A table of nitrogen vacancies in crystals that contain nitrogen with their outward shift of the neighbours, density of states near the Fermi level and maximum shift of a host atom

For 7 nitrogen vacancies in crystals that contain nitrogen, the table gives the outward shift of the neighbours, density of states near the Fermi level and maximum shift of a host atom. These are calculated values, obtained with r2SCAN in VASP.

```
crystal    crystal structure                                                     defect  mean outward shift of neighbours (Å)  DOS within 0.4 eV of the Fermi level (states/eV per atom)  max. shift of a host atom (Å)
HfTi3N4                 R-3m                 N vacancy (next to 6 Ti), cell of 31 atoms                                  0.07                                                       0.40                          0.073
ZrHfTiN3                P3m1        N vacancy (next to 3 Ti and 3 Zr), cell of 23 atoms                                  0.06                                                       0.37                          0.091
ZrTiN2                 P-6m2                                N vacancy, cell of 35 atoms                                  0.05                                                       0.33                          0.154
ZrHfN2                 P-3m1        N vacancy (next to 3 Hf and 3 Zr), cell of 31 atoms                                  0.03                                                       0.29                          0.059
NbN                NiAs type                                N vacancy, cell of 35 atoms                                  0.01                                                       0.25                          0.035
WMo3N4                 P-3m1                 N vacancy (next to 6 Mo), cell of 31 atoms                                 -0.02                                                       0.38                          0.073
NbCr2MoN2               P4mm  N vacancy (next to 1 Cr, 4 Mo and 1 Nb), cell of 23 atoms                                 -0.13                                                       0.45                          0.196
```

In most of the table, the density of states near the Fermi level grows with the maximum shift of a host atom, so that a larger maximum shift of a host atom tends to come with a higher density of states near the Fermi level. The N vacancy in ZrTiN2 and the N vacancy in HfTi3N4 go against this. Although the N vacancy in ZrTiN2 has the larger maximum shift of a host atom of the two (0.154 Å and 0.073 Å), its density of states near the Fermi level of 0.33 states/eV per atom is lower than the 0.40 states/eV per atom of the N vacancy in HfTi3N4. The maximum shift of a host atom is largest for the N vacancy in NbCr2MoN2, at 0.196 Å, and smallest for the N vacancy in NbN, at 0.035 Å.